Point defects in crystals that contain selenium compared by maximum shift of a host atom, defect formation energy and outward shift of the neighbours

The table lists the maximum shift of a host atom, defect formation energy and outward shift of the neighbours of 7 point defects in crystals that contain selenium, calculated with PBE+D4 in CP2K.

<table>
<tr><th>crystal</th><th>crystal structure</th><th>defect</th><th>max. shift of a host atom (Å)</th><th>defect formation energy (eV)</th><th>mean outward shift of neighbours (Å)</th></tr>
<tr><td>Cd2SeS</td><td>P4/mmm</td><td>S-on-Se antisite, cell of 32 atoms</td><td>0.05</td><td>−0.37</td><td>−0.052</td></tr>
<tr><td>LiSbSe2</td><td>R-3m</td><td>Sb vacancy, cell of 27 atoms</td><td>0.14</td><td>2.10</td><td>0.049</td></tr>
<tr><td>Se</td><td>P3_221</td><td>Se vacancy, cell of 26 atoms</td><td>0.24</td><td>1.45</td><td>−0.190</td></tr>
<tr><td>ZnCd2Te2Se</td><td>P3m1</td><td>Zn vacancy, cell of 23 atoms</td><td>0.45</td><td>2.17</td><td>−0.198</td></tr>
<tr><td>Cd8Te6SeS</td><td>Pmm2</td><td>Te vacancy (site 3 of 3), cell of 31 atoms</td><td>0.94</td><td>2.32</td><td>−0.273</td></tr>
<tr><td>Cd4Te2SeS</td><td>R3m</td><td>Se vacancy, cell of 31 atoms</td><td>0.99</td><td>2.64</td><td>−0.200</td></tr>
<tr><td>Cd3Hg2Te3Se2</td><td>R3m</td><td>Se vacancy (next to 1 Cd and 3 Hg), cell of 29 atoms</td><td>1.81</td><td>1.35</td><td>−0.068</td></tr>
</table>

Crystals with a higher defect formation energy mostly have a smaller outward shift of the neighbours. The Sb vacancy in LiSbSe2 breaks this tendency: its defect formation energy is higher than that of the Se vacancy in Cd3Hg2Te3Se2 (2.10 eV against 1.35 eV), yet its outward shift of the neighbours is larger (0.049 Å against −0.068 Å). Split the table: 4 crystals contain tellurium, with a mean outward shift of the neighbours of −0.185 Å. The others average −0.064 Å. The largest outward shift of the neighbours belongs to the Sb vacancy in LiSbSe2, at 0.049 Å, and the smallest outward shift of the neighbours to the Te vacancy in Cd8Te6SeS, at −0.273 Å. Each defect is neutral, and its energy is taken for atoms exchanged with the pure elements.